## Volume per atom and density for a set of crystals that contain nitrogen

This table summarizes volume per atom and density of 9 crystals that contain nitrogen, as computed at the PBEsol level with Quantum ESPRESSO. Mean atomic mass is derived from composition, not from the calculations.

```
crystal	mean atomic mass (u)	volume per atom (Å³)	density (g/cm³)
RuWN2 (Cc)	78.2	10.337	12.57
Ca2AuN (R3m)	72.8	19.476	6.21
KLaBrN (R3m)	68.0	24.652	4.58
Ga2InAsN2 (P3m1)	59.5	16.202	6.10
YSc2InN4 (I-4m2)	43.7	12.334	5.88
Al3Ga2InN6 (P1)	34.9	11.524	5.03
Al2GaN3 (P4/nmm)	27.6	8.686	5.28
Sc3Si2N3O4 (I-4m2)	24.8	9.394	4.38
Li6SbN (P-6m2)	22.2	14.265	2.58
```

In general, density and mean atomic mass rise together in this set. This does not hold for YSc2InN4 and KLaBrN: YSc2InN4 has the higher density (5.88 g/cm³ against 4.58 g/cm³), but its mean atomic mass is lower (43.7 u against 68.0 u). The lower density of KLaBrN compared with YSc2InN4, despite heavier atoms, follows from the room its atoms occupy: the volume per atom is 24.652 Å³ against 12.334 Å³. Density is mean atomic mass divided by volume per atom. With 12.57 g/cm³, the density of RuWN2 is the highest in the set. At the other end, Li6SbN has 2.58 g/cm³. These results do not establish that every crystal listed can be made, and some are known only from calculations.